## Effective hole mass and band gap in a set of crystals of two elements

The effective hole mass and band gap shown here for 9 crystals of two elements were obtained by calculation, with PBE as the method and FLEUR as the program. The crystal structures were relaxed beforehand with r2SCAN.

| crystal | structure | hole mass (mₑ) | band gap (eV) |
|---|---|---|---|
| NaCl | rock salt | 1.29 | 5.21 |
| HfO2 | fluorite | 0.68 | 3.83 |
| SrSe | rock salt | 0.43 | 2.23 |
| GaN | zinc blende | 0.35 | 1.77 |
| AlAs | wurtzite | 0.29 | 1.72 |
| AlP | zinc blende | 0.35 | 1.60 |
| AgI | zinc blende | 0.41 | 1.34 |
| AlSb | zinc blende | 0.17 | 1.24 |
| CdTe | zinc blende | 0.15 | 0.66 |

As a rule, though not a strict one, the crystals with a larger band gap are also those with a larger effective hole mass. The tendency does not always hold. For AlAs the band gap is 1.72 eV, for AgI it is 1.34 eV. The effective hole mass of AlAs is 0.29 mₑ, which is smaller than the 0.41 mₑ of AgI. No crystal in the table exceeds NaCl in band gap, which reaches 5.21 eV there, and none falls below CdTe, at 0.66 eV.